Calculated defect formation energy, outward shift of the neighbours and maximum shift of a host atom of point defects in crystals that contain antimony

This section records the defect formation energy, outward shift of the neighbours and maximum shift of a host atom calculated for 17 point defects in crystals that contain antimony. All values came from PBEsol calculations carried out in VASP 6.6.1.

```
crystal	crystal structure	defect	defect formation energy (eV)	mean outward shift of neighbours (Å)	max. shift of a host atom (Å)
VCoSb	half-Heusler	Sb vacancy, cell of 23 atoms	3.331	-0.110	0.17
AlGaSbAs	Pm	Al-on-As antisite (site 1 of 4), cell of 32 atoms	2.572	0.033	0.09
In3Sb2As	P3m1	In vacancy (next to 4 Sb), cell of 23 atoms	2.152	-0.484	0.55
AlGaSbP	Pmm2	Sb-on-Ga antisite, cell of 32 atoms	1.619	0.235	0.44
SbAs	R3m	Sb vacancy, cell of 31 atoms	1.597	-0.035	0.14
AlInSbP	Pmm2	In-on-Sb antisite, cell of 32 atoms	1.486	-0.031	0.43
In6Sb5As	P3m1	Sb-on-In antisite (site 6 of 6), cell of 36 atoms	1.392	0.118	0.13
BiSb3Te2Se4	–	Se vacancy (site 2 of 4), sheet, cell of 19 atoms	1.358	-0.040	0.11
Li3Sb	Cu3Au type	Li vacancy (site 2 of 2), cell of 31 atoms	1.065	-0.028	0.18
CaZn2SbAs	P3m1	Zn vacancy (4-fold site), cell of 29 atoms	0.887	-0.193	0.30
Ga3Sb2P	P3m1	Ga-on-Sb antisite (site 2 of 2), cell of 24 atoms	0.869	-0.149	0.16
CdSnSb2	R3m	Cd-on-Sb antisite (next to 3 Cd and 1 Sn), cell of 28 atoms	0.868	0.002	0.53
BaCaSb4	Pm	Sb vacancy (site 3 of 4), cell of 23 atoms	0.829	-0.437	0.50
Al4Sb3As	P-43m	Sb-on-As antisite, cell of 32 atoms	0.465	0.155	0.16
Pt7Sb	Fm-3m	Pt-on-Sb antisite, cell of 32 atoms	0.332	-0.013	0.01
GaB3SbAs3	Pmm2	B vacancy (site 2 of 3), cell of 31 atoms	0.296	-0.107	0.18
Sb2Te3	Immm	Sb vacancy (site 2 of 2), cell of 29 atoms	0.027	0.039	0.10
```

Across these crystals, the maximum shift of a host atom varied without any evident pattern with respect to the defect formation energy. The highest defect formation energy in the table was that of the Sb vacancy in VCoSb (3.331 eV), and the lowest was that of the Sb vacancy in Sb2Te3 (0.027 eV). Defect energies were computed for neutral defects, with atoms exchanged against the pure elements.